Minimum optical phonon frequency and elastic constant C44 across crystals that contain potassium

Below are 8 crystals that contain potassium. The minimum optical phonon frequency and elastic constant C44 shown for them are PET-MAD-S 1.6 results from UPET.

```
crystal         structure  min. optical phonon at Γ (cm⁻¹)  C44 (GPa)
KBaI3              P4/mbm                           −43.73          3
K2PbBr6            P4/mnc                            15.34          6
KTlI2               P-3m1                            37.71         11
KInBr2              P-3m1                            30.26         11
K2AgF4             I4/mmm                            53.29         15
KHfPBr2             P-6m2                            58.67         20
K2ZrWO6            P4/mmm                          −247.17         78
KTaO3    cubic perovskite                           −80.61         96
```

Now compare the minimum optical phonon frequency with the elastic constant C44. In this table there is no clear relation between them. Look at the 3 crystals that contain bromine. On average their minimum optical phonon frequency is 34.76 cm⁻¹. For the rest it is −56.10 cm⁻¹. Here is how to read a minus sign in this table. It marks an imaginary phonon frequency. An imaginary frequency means the structure is not stable in this form.